The table below lists density of states near the Fermi level, surface energy and work function for 9 films with (100) faces, all calculated with PBE in VASP.

```
crystal          crystal structure    film  DOS within 0.2 eV of the Fermi level (states/eV per atom)  surface energy (J/m²)  work function (eV)
Hf3CN2(100)                   C2/m   4.9 Å                                                        0.6                    3.5                3.76
Hf4CuAu(100)                  C2/m  17.2 Å                                                        1.2                    2.6                3.92
WMo(100)                      Cmmm   6.3 Å                                                        1.3                    3.6                3.99
TiTaSi4(100)                  Amm2   3.6 Å                                                        1.0                    2.0                4.67
TaMnSi4(100)                  C2/m  11.7 Å                                                        0.5                    1.5                4.60
TiWO4(100)                    Cmmm  10.0 Å                                                        0.5                    0.9                4.69
VWSi4(100)                    C2/m   3.9 Å                                                        1.2                    2.2                4.41
V3B2(100)                   P4/mbm   8.6 Å                                                        0.7                    3.9                4.12
TiTaSi2Ge2(100)                 C2   8.6 Å                                                        0.6                    1.6                4.32
```

Of all crystals in the table, V3B2(100) has the highest surface energy (3.9 J/m²) and TiWO4(100) the lowest surface energy (0.9 J/m²). There is a general tendency for a larger work function to come with a lower surface energy. V3B2(100) and Hf3CN2(100) don't fit this. The work function of V3B2(100) is larger (4.12 eV vs. 3.76 eV), but its surface energy of 3.9 J/m² is higher than the 3.5 J/m² of Hf3CN2(100).